We compute the band gap, density and volume per atom of 14 crystals that contain strontium with OFR2, using VASP, and collect the results in the table. The column for mean atomic mass follows directly from each formula and involves no calculation of the crystal.

```json
[
  {"crystal": "Sr2TaAlO6", "structure": "Fm-3m", "mean atomic mass (u)": 47.92, "band gap (eV)": 3.7, "density (g/cm³)": 6.756, "volume per atom (Å³)": 11.8},
  {"crystal": "SrCa3O4", "structure": "Pm-3m", "mean atomic mass (u)": 33.98, "band gap (eV)": 3.5, "density (g/cm³)": 3.884, "volume per atom (Å³)": 14.5},
  {"crystal": "SrCaO2", "structure": "P4/mmm", "mean atomic mass (u)": 39.92, "band gap (eV)": 3.4, "density (g/cm³)": 4.308, "volume per atom (Å³)": 15.4},
  {"crystal": "Sr2CaO3", "structure": "P-3m1", "mean atomic mass (u)": 43.89, "band gap (eV)": 3.4, "density (g/cm³)": 4.612, "volume per atom (Å³)": 15.8},
  {"crystal": "Sr3CaO4", "structure": "Pm-3m", "mean atomic mass (u)": 45.87, "band gap (eV)": 3.4, "density (g/cm³)": 4.703, "volume per atom (Å³)": 16.2},
  {"crystal": "SrO", "structure": "rock salt", "mean atomic mass (u)": 51.81, "band gap (eV)": 3.3, "density (g/cm³)": 5.076, "volume per atom (Å³)": 16.9},
  {"crystal": "BaSrNbAlO6", "structure": "F-43m", "mean atomic mass (u)": 44.08, "band gap (eV)": 3.1, "density (g/cm³)": 6.028, "volume per atom (Å³)": 12.1},
  {"crystal": "Sr2NbAlO6", "structure": "Fm-3m", "mean atomic mass (u)": 39.11, "band gap (eV)": 3.1, "density (g/cm³)": 5.531, "volume per atom (Å³)": 11.7},
  {"crystal": "Sr2CaS3", "structure": "P-3m1", "mean atomic mass (u)": 51.92, "band gap (eV)": 2.5, "density (g/cm³)": 3.409, "volume per atom (Å³)": 25.3},
  {"crystal": "SrTiO3", "structure": "cubic perovskite", "mean atomic mass (u)": 36.70, "band gap (eV)": 2.0, "density (g/cm³)": 5.140, "volume per atom (Å³)": 11.9},
  {"crystal": "Sr2CaTe3", "structure": "P-3m1", "mean atomic mass (u)": 99.69, "band gap (eV)": 1.8, "density (g/cm³)": 4.790, "volume per atom (Å³)": 34.6},
  {"crystal": "Sr2VAlO6", "structure": "Fm-3m", "mean atomic mass (u)": 34.92, "band gap (eV)": 1.3, "density (g/cm³)": 5.321, "volume per atom (Å³)": 10.9},
  {"crystal": "SrPb3", "structure": "Cu3Au type", "mean atomic mass (u)": 177.30, "band gap (eV)": 0.0, "density (g/cm³)": 9.721, "volume per atom (Å³)": 30.3},
  {"crystal": "KSrZr2O6", "structure": "P4/mmm", "mean atomic mass (u)": 40.52, "band gap (eV)": 0.0, "density (g/cm³)": 4.699, "volume per atom (Å³)": 14.3}
]
```

A higher mean atomic mass tends to go with a larger volume per atom in this set. An exception is Sr2TaAlO6, whose mean atomic mass of 47.92 u is higher than that of SrCaO2 (39.92 u), while its volume per atom, 11.8 Å³, is smaller than that of SrCaO2, 15.4 Å³. Sr2CaTe3 shows the largest volume per atom in the table (34.6 Å³), while Sr2VAlO6 shows the smallest (10.9 Å³). The 11 crystals that contain oxygen have a mean volume per atom of 13.8 Å³, the others one of 30.1 Å³. In Sr2VAlO6 10.9 Å³, Sr2NbAlO6 11.7 Å³, Sr2TaAlO6 11.8 Å³, each step down the group raises the volume per atom.